**A table of maximum gap near the Fermi level and change in volume per atom for point defects in crystals that contain indium**

Here we look at 7 point defects in crystals that contain indium. For each one, the table gives the maximum gap near the Fermi level and change in volume per atom as calculated with PBEsol using VASP.

| crystal | crystal structure | defect | max. gap near the Fermi level (eV) | change in volume (%) |
|---|---|---|---|---|
| Sc2AlInN4 | I-4m2 | Ga-doped, cell of 32 atoms | 1.440 | -0.93 |
| ScGaIn2O6 | R3 | Si-doped, cell of 40 atoms | 2.223 | -0.38 |
| Al3In2AsP4 | Imm2 | Cd-doped, cell of 30 atoms | 1.250 | -0.26 |
| YSc2InN4 | R3m | 25% Mg, −2.4% biaxial strain in the (0001) plane | 0.523 | 0.02 |
| Sc3In2N5 | C2/m | C-doped, cell of 30 atoms | 1.202 | 0.76 |
| AlGa2InAs4 | Pm | 12.5% Se | 0.227 | 1.54 |
| Ga3InN4 | Pmn2_1 | 8.33% Sn | 0.662 | 2.80 |

Next, compare change in volume per atom and maximum gap near the Fermi level. In this table, a larger change in volume per atom usually goes along with a smaller maximum gap near the Fermi level. Not every pair follows it. Compare Si-doped ScGaIn2O6 and Ga-doped Sc2AlInN4: the change in volume per atom of Si-doped ScGaIn2O6 is -0.38 %, that of Ga-doped Sc2AlInN4 is -0.93 %, but for the maximum gap near the Fermi level we find 2.223 eV for Si-doped ScGaIn2O6 and 1.440 eV for Ga-doped Sc2AlInN4, so the maximum gap near the Fermi level of Si-doped ScGaIn2O6 is larger. Looking down the column, Ga3InN4 with 8.33% Sn has the largest change in volume per atom in the table (2.80 %), while Ga-doped Sc2AlInN4 has the smallest (-0.93 %).